The maximum shift of a host atom and defect formation energy of point defects in crystals that contain arsenic from calculation

For 9 point defects in crystals that contain arsenic, the maximum shift of a host atom and defect formation energy were computed at the MACE-MPA-0 level with MACE. The values are given in the table.

\begin{tabular}{lrrrr}
\hline
crystal & crystal structure & defect & max. shift of a host atom (Å) & defect formation energy (eV) \\
\hline
In2AsP & R3m & As-on-In antisite (next to 1 As and 3 P), cell of 28 atoms & 0.1 & 1.54 \\
NiIrAs & P4/nmm & Ir-on-Ni antisite, cell of 24 atoms & 0.1 & 0.91 \\
GaIn4Sb3As2 & Cm & Ga-on-Sb antisite (site 3 of 3), cell of 30 atoms & 0.2 & 0.67 \\
Al2GaBAs4 & Pm & Ga vacancy, cell of 31 atoms & 0.4 & 2.03 \\
AlGa3As2P2 & R3m & P interstitial, cell of 33 atoms & 0.6 & 2.72 \\
GaAs & I-4m2 & As interstitial, −3\% biaxial strain in the (001) plane, cell of 33 atoms & 1.0 & 3.05 \\
BaHfAs2 & R-3m & Hf-on-Ba antisite, cell of 28 atoms & 0.1 & 1.85 \\
AlGa2As3 & Imm2 & Ga-on-Al antisite, cell of 30 atoms & 0.0 & 0.28 \\
GaInSbAs & R3m & Ga interstitial, cell of 29 atoms & 0.2 & 1.33 \\
\hline
\end{tabular}

The defect formation energy ranged from 0.28 eV for the Ga-on-Al antisite in AlGa2As3 to 3.05 eV for the As interstitial in GaAs. Crystals with a higher defect formation energy mostly showed a larger maximum shift of a host atom as well.

One deviation concerned the As-on-In antisite in In2AsP and the Ga-on-Sb antisite in GaIn4Sb3As2. Although the As-on-In antisite in In2AsP had the higher defect formation energy, with 1.54 eV against 0.67 eV, its maximum shift of a host atom (0.1 Å) was smaller than that of the Ga-on-Sb antisite in GaIn4Sb3As2 (0.2 Å). The Hf-on-Ba antisite in BaHfAs2 and the Ga interstitial in GaInSbAs formed a further exception: the defect formation energy of the Hf-on-Ba antisite in BaHfAs2 was higher (1.85 eV against 1.33 eV), whereas its maximum shift of a host atom was smaller (0.1 Å against 0.2 Å). Neutral defects were assumed throughout. Atoms added or removed were exchanged with the pure elements when computing defect energies.